### Results on density and mean nearest-neighbour distance for crystals of space group Pmm2 that contain antimony

Calculations with PBEsol in the unnamed plane-wave code have now been completed for 8 crystals of space group Pmm2 that contain antimony, and the table presents the resulting density and mean nearest-neighbour distance. Unlike the other columns, the mean atomic mass was not calculated but derived from the formula. It should be stated that calculations of this kind do not establish whether all of these crystals can be made, and some of them exist only on paper.

| crystal | density (g/cm³) | mean nearest-neighbour distance (Å) | mean atomic mass (u) |
|---|---|---|---|
| Sr2NbSbO6 | 4.84 | 2.040 | 49 |
| Ga4SbAs2N | 5.73 | 2.232 | 71 |
| Ga6Sb3AsP2 | 5.19 | 2.493 | 77 |
| AlNi6Sb | 8.90 | 2.502 | 63 |
| Al6Sb3AsP2 | 3.69 | 2.505 | 55 |
| AlGa3Sb3P | 4.99 | 2.554 | 79 |
| Ga2InBSb4 | 5.79 | 2.557 | 94 |
| In6Sb3AsP2 | 5.45 | 2.675 | 99 |

Of the crystals in the table, In6Sb3AsP2 has the largest mean nearest-neighbour distance, at 2.675 Å, and Sr2NbSbO6 the smallest, at 2.040 Å. Crystals with a larger mean nearest-neighbour distance tend to have a higher mean atomic mass as well, although the relation is not strict. One departure from the trend concerns Al6Sb3AsP2 and Ga4SbAs2N. With a mean nearest-neighbour distance of 2.505 Å, Al6Sb3AsP2 lies above Ga4SbAs2N at 2.232 Å, but its mean atomic mass, 55 u, is lower than that of Ga4SbAs2N, 71 u. The series Al6Sb3AsP2 2.505 Å, Ga6Sb3AsP2 2.493 Å, In6Sb3AsP2 2.675 Å differs only in one element, taken from successive rows of the same group. Its mean nearest-neighbour distance, however, does not vary monotonically. Ga6Sb3AsP2 and Al6Sb3AsP2 have nearly the same mean nearest-neighbour distance (2.493 Å and 2.505 Å) but clearly different values of mean atomic mass (77 u and 55 u).